Calculated work function and density of states near the Fermi level for films with (010) faces

This table gives calculated values of the work function and density of states near the Fermi level for 11 films with (010) faces. All calculations were carried out with LDA in SIESTA. Structural relaxation was done beforehand, with r2SCAN.

```
crystal	crystal structure	film	work function (eV)	DOS within 0.2 eV of the Fermi level (states/eV per atom)
HfTiN2(010)	Pmmn	4.4 Å	2.459	0.455
Nb2CrCN2(010)	Imm2	8.6 Å	3.691	0.583
ScZrGa2Ge2(010)	Amm2	7.7 Å	4.092	0.512
TiAl4Co(010)	Amm2	7.8 Å	4.199	0.651
Ni2SiGe(010)	Pmc2_1	11.3 Å	4.418	0.487
NiCuAgSn(010)	P2_1/m	4.3 Å	4.540	0.617
MoAs2(010)	C2/m	4.9 Å	4.803	0.660
PdPtSi2(010)	Pmc2_1	18.0 Å	4.869	0.417
VW3(010)	Cmmm	6.7 Å	4.872	1.029
CuAsS(010)	Pnma	3.8 Å	5.271	0.168
IrRuO4(010)	Cmmm	9.5 Å	6.002	0.562
```

The largest work function here is that of IrRuO4(010), 6.002 eV, and the smallest is found for HfTiN2(010), 2.459 eV. For this set of crystals, the work function neither rises nor falls consistently with the density of states near the Fermi level.